## Formation energy, mean nearest-neighbour distance and density of crystals that contain arsenic

The table below lists the formation energy, mean nearest-neighbour distance and density of 15 crystals that contain arsenic, all calculated with PW91 in SIESTA 5.4.2.

| crystal | structure | formation energy (eV/atom) | mean nearest-neighbour distance (Å) | density (g/cm³) |
|---|---|---|---|---|
| KMgAs | P4/nmm | -0.775 | 2.999 | 2.77 |
| Al6SbAs2P3 | P3m1 | -0.511 | 2.448 | 3.10 |
| Al4As3P | Cm | -0.588 | 2.444 | 3.27 |
| Al3As2N | I-4m2 | -0.587 | 2.246 | 3.67 |
| Ga3In4As2P5 | R3m | -0.290 | 2.519 | 4.56 |
| Al2InAsN2 | P3m1 | -0.450 | 2.091 | 4.56 |
| Ga6SbAs2P3 | P3m1 | -0.307 | 2.453 | 4.57 |
| Ga4As3P | Cm | -0.376 | 2.450 | 4.76 |
| In6SbAs2P3 | P3m1 | -0.206 | 2.638 | 4.94 |
| In3SbAsP | Pm | -0.170 | 2.672 | 5.12 |
| Sr3Zn6SbAs5 | P31m | -0.648 | 2.701 | 5.34 |
| InBSbAs | P3m1 | 0.207 | 2.322 | 5.54 |
| GaInBiAs | R3m | -0.130 | 2.627 | 6.12 |
| Hg2AsI | R3m | -0.308 | 2.677 | 7.48 |
| CoAs | NiAs type | -0.144 | 2.424 | 7.92 |

At the upper end of the range of density lies CoAs with 7.92 g/cm³, and at the lower end KMgAs with 2.77 g/cm³. Crystals with a higher density tend to have a higher formation energy as well.

An exception is Sr3Zn6SbAs5: its density (5.34 g/cm³) is higher than that of Ga3In4As2P5 (4.56 g/cm³), yet its formation energy, -0.648 eV/atom, is lower than that of Ga3In4As2P5 (-0.290 eV/atom). Likewise, Hg2AsI shows the higher density when compared with In3SbAsP (7.48 g/cm³ and 5.12 g/cm³, respectively), but its formation energy is lower (-0.308 eV/atom against -0.170 eV/atom). Each step down the group in Al6SbAs2P3 3.10 g/cm³, Ga6SbAs2P3 4.57 g/cm³, In6SbAs2P3 4.94 g/cm³ is accompanied by an increase in the density. On average, crystals that contain aluminium (4 of them) show a density of 3.65 g/cm³, and the others one of 5.37 g/cm³.